## Results for crystals that contain oxygen: band gap and mean nearest-neighbour distance

The band gap and mean nearest-neighbour distance reported here for 10 crystals that contain oxygen are calculated values. They were obtained with VASP, using PBEsol.

```
crystal      structure  band gap (eV)  mean nearest-neighbour distance (Å)
CrSeO4            C2/c           0.52                                 1.73
Mg2CuO3           Immm           0.00                                 1.91
Sr2SeSO2           R3m           0.48                                 2.02
HfTi5O6            P-6           0.00                                 2.02
Sr2ScAsO6       P4/mmm           0.00                                 2.06
AlBi3O6             R3           2.17                                 2.06
MgNiO2          P4/mmm           0.00                                 2.06
WSO               Cmmm           0.00                                 2.12
ZrHfNbPb3O9       P3m1           0.00                                 2.13
LuPb2SbO6       P4/mmm           0.34                                 2.17
```

Of the crystals listed, LuPb2SbO6 has the largest mean nearest-neighbour distance (2.17 Å) and CrSeO4 the smallest mean nearest-neighbour distance (1.73 Å). The band gap does not follow the mean nearest-neighbour distance in any clear way for these crystals.

With PBEsol, band gaps are generally underestimated relative to measured values.